Poisson's ratio, longitudinal speed of sound, transverse speed of sound and mean nearest-neighbour distance in crystals that contain gallium

The table below lists the Poisson's ratio, longitudinal speed of sound, transverse speed of sound and mean nearest-neighbour distance of 9 crystals that contain gallium. I calculated all values with r2SCAN+D4 in the unnamed plane-wave code. These calculations do not show which of the crystals can be made in practice. Some of them exist only on paper.

| crystal | structure | Poisson's ratio | longitudinal speed of sound (km/s) | transverse speed of sound (km/s) | mean nearest-neighbour distance (Å) |
|---|---|---|---|---|---|
| Zn2AlGa2InO8 | C2/m | 0.30 | 7.1 | 3.8 | 1.96 |
| AlGaS3 | R3c | 0.30 | 6.8 | 3.6 | 2.37 |
| Al2GaInS6 | R3 | 0.30 | 6.4 | 3.4 | 2.40 |
| GaIn3BiAs3 | Amm2 | 0.30 | 3.8 | 2.0 | 2.62 |
| Al2GaInO6 | R3 | 0.29 | 8.1 | 4.4 | 1.91 |
| GaAlP2 | Pmn2_1 | 0.25 | 7.1 | 4.1 | 2.36 |
| GaAlSb2 | R3m | 0.25 | 4.5 | 2.6 | 2.65 |
| GaAlAs2 | R3m | 0.25 | 5.5 | 3.2 | 2.45 |
| Ga4AsP3 | Amm2 | 0.23 | 6.0 | 3.5 | 2.36 |

The transverse speed of sound and the mean nearest-neighbour distance largely move against each other: the higher the one, the smaller the other, as a rule. The tendency does not hold for AlGaS3 compared with Ga4AsP3. Although the transverse speed of sound of AlGaS3 is higher (3.6 km/s against 3.5 km/s), its mean nearest-neighbour distance, 2.37 Å, is larger than the 2.36 Å of Ga4AsP3. If I sort the table by mean nearest-neighbour distance, GaAlSb2 comes out on top at 2.65 Å and Al2GaInO6 at the bottom at 1.91 Å.